Listed: substitution energy and maximum gap near the Fermi level of 8 point defects in crystals that contain selenium. All values were calculated with LDA in GPAW.

```json
[
  {"crystal": "GeSe", "crystal structure": "–", "defect": "Al-doped, sheet, cell of 32 atoms", "substitution energy (eV)": -0.510, "max. gap near the Fermi level (eV)": 0.380},
  {"crystal": "GaCuSe2", "crystal structure": "I-42d", "defect": "Zn-doped, cell of 32 atoms", "substitution energy (eV)": 0.211, "max. gap near the Fermi level (eV)": 0.247},
  {"crystal": "HfSeS", "crystal structure": "–", "defect": "I-doped, sheet, cell of 27 atoms", "substitution energy (eV)": -0.101, "max. gap near the Fermi level (eV)": 0.621},
  {"crystal": "AlCuSe2", "crystal structure": "I-42d", "defect": "Be-doped, cell of 32 atoms", "substitution energy (eV)": 0.775, "max. gap near the Fermi level (eV)": 1.171},
  {"crystal": "Mg3SeS2", "crystal structure": "P3m1", "defect": "Te-doped, cell of 24 atoms", "substitution energy (eV)": 1.584, "max. gap near the Fermi level (eV)": 2.365},
  {"crystal": "ZnCdSeS", "crystal structure": "R3m", "defect": "Cl-doped, cell of 28 atoms", "substitution energy (eV)": 0.787, "max. gap near the Fermi level (eV)": 1.000},
  {"crystal": "Zn4SeS3", "crystal structure": "P3m1", "defect": "Cl-doped, cell of 32 atoms", "substitution energy (eV)": 1.683, "max. gap near the Fermi level (eV)": 1.500},
  {"crystal": "W2Se3S", "crystal structure": "P3m1", "defect": "As-doped, cell of 24 atoms", "substitution energy (eV)": 1.443, "max. gap near the Fermi level (eV)": 0.634}
]
```

Cl-doped Zn4SeS3 has the highest substitution energy (1.683 eV) and Al-doped GeSe the lowest substitution energy (-0.510 eV). A tendency is seen for the maximum gap near the Fermi level to be larger in crystals whose substitution energy is higher. As-doped W2Se3S and Be-doped AlCuSe2 run against this. As-doped W2Se3S has the higher substitution energy (1.443 eV against 0.775 eV), but its maximum gap near the Fermi level, 0.634 eV, is smaller than the 1.171 eV of Be-doped AlCuSe2. Mean substitution energy: 1.079 eV for the 5 crystals that contain sulfur, 0.159 eV for all others.

Neutral defects are assumed throughout. The energies are referred to exchange of atoms with the pure elements.